Computed density of states near the Fermi level and work function of films that contain molybdenum

The table covers 11 films that contain molybdenum. Their density of states near the Fermi level and work function were not measured but calculated, using optB86b-vdW as implemented in VASP 6.6.1. The structures used here had first been relaxed with PBE.

| crystal | crystal structure | film | DOS within 0.2 eV of the Fermi level (states/eV per atom) | work function (eV) |
|---|---|---|---|---|
| TiMo(100) | Cmmm | 9.5 Å | 1.355 | 3.89 |
| HfMo(010) | Cmmm | 9.8 Å | 1.136 | 4.26 |
| FeReMo(001) | – | 13 Å, Re at the surface | 1.035 | 5.47 |
| FeMo2(001) | – | 13 Å, Mo at the surface | 0.936 | 5.12 |
| MoP(11-20) | WC type | 9.7 Å | 0.907 | 4.79 |
| FeWMo(001) | – | 13 Å, W at the surface | 0.902 | 5.40 |
| Al2WMoSi2(100) | – | 8 Å, Al at the surface | 0.762 | 3.45 |
| WMoSi2As2(100) | – | 8 Å, As at the surface | 0.745 | 4.94 |
| WMoSi2Ge2(100) | – | 8 Å, Ge at the surface | 0.573 | 4.60 |
| WMoSi4(100) | – | 8 Å, Si at the surface | 0.544 | 4.65 |
| W2MoSi6(100) | C2/m | 17.8 Å | 0.258 | 4.91 |

Across these crystals, the density of states near the Fermi level and the work function varied without any clear relation to each other.